Calculated volume per atom, density and formation energy for crystals of three elements

The volume per atom, density and formation energy of 10 crystals of three elements, calculated at the PBEsol level with the unnamed plane-wave code, are listed in the table.

\begin{tabular}{lrrrr}
\hline
crystal & structure & volume per atom (Å³) & density (g/cm³) & formation energy (eV/atom) \\
\hline
ZnMoN2 & P3m1 & 9.8 & 8.0 & 0.021 \\
Co2IrSn3 & Cmmm & 17.5 & 10.5 & -0.177 \\
TlAgSe & Pnma & 23.4 & 9.3 & -0.212 \\
VWB4 & Pmmm & 8.2 & 9.4 & -0.475 \\
Ti4AlRu5 & P4/mmm & 14.0 & 8.6 & -0.765 \\
TaInS2 & P-6m2 & 20.2 & 7.4 & -0.956 \\
MoTe3O12 & Pmm2 & 13.7 & 5.1 & -1.019 \\
HfSi2N4 & Pm & 12.2 & 5.6 & -1.168 \\
MgZn3O4 & P4/mmm & 9.6 & 6.1 & -1.713 \\
Sr2MoO4 & I4/mmm & 13.7 & 5.8 & -2.588 \\
\hline
\end{tabular}

With 0.021 eV/atom, the formation energy of ZnMoN2 is the highest in the set. The lowest formation energy, -2.588 eV/atom, is calculated for Sr2MoO4. A broad positive correlation between density and formation energy is observed, with a higher density mostly going together with a higher formation energy.

One counterexample is found in VWB4, whose density is higher than that of ZnMoN2 (9.4 g/cm³ against 8.0 g/cm³) while its formation energy is lower (-0.475 eV/atom against 0.021 eV/atom). Averaged over the 3 crystals that contain oxygen, the formation energy amounts to -1.773 eV/atom. The average over the rest of the table is -0.533 eV/atom.